Layer spacing, mean nearest-neighbour distance and minimum direct gap of sheets that contain selenium

The layer spacing, mean nearest-neighbour distance and minimum direct gap tabulated here were calculated for 13 sheets that contain selenium. The calculations used PBE+D3(BJ) and were run in GPAW 26.7.0.

```
crystal                            form  layer spacing (Å)  mean nearest-neighbour distance (Å)  minimum direct gap (eV)
NaSbTeSe                       2 layers            12.4572                                 2.76                     0.22
BiSbSe3         turned 180°, Se over Se            10.4961                                 2.86                     0.67
GaInSeS          turned 180°, S over Se             8.7140                                 2.51                     1.43
In2TeSe                        3 layers             8.4911                                 2.75                     0.64
Ga2TeSe            parallel, Te over Ga             8.1288                                 2.52                     0.95
SnSeS            turned 180°, Se over S             6.7642                                 2.64                     1.02
HfSe2     turned 180°, Se over a hollow             6.2862                                 2.69                     0.90
WSeS                parallel, Se over W             6.2620                                 2.45                     1.10
MoSeS              parallel, Se over Mo             6.2143                                 2.45                     0.95
TiSe2              parallel, Se over Ti             6.1793                                 2.55                     0.64
ZrSeS            turned 180°, S over Zr             5.9936                                 2.60                     1.15
Ti2SeS3                        2 layers             5.9579                                 2.43                     0.30
SiSeS           turned 180°, Se over Si             5.9405                                 2.37                     1.12
```

There is a general tendency for the mean nearest-neighbour distance to be larger where the layer spacing is larger, although the pattern is not strict. One departure from the trend involves GaInSeS and HfSe2. The layer spacing is 8.7140 Å for GaInSeS and 6.2862 Å for HfSe2, whereas the mean nearest-neighbour distance is 2.51 Å and 2.69 Å respectively, so the mean nearest-neighbour distance of GaInSeS is smaller despite its larger layer spacing. Among the crystals that contain tellurium, 3 in all, the mean layer spacing comes to 9.6924 Å, whereas the other entries give a mean of 6.8808 Å.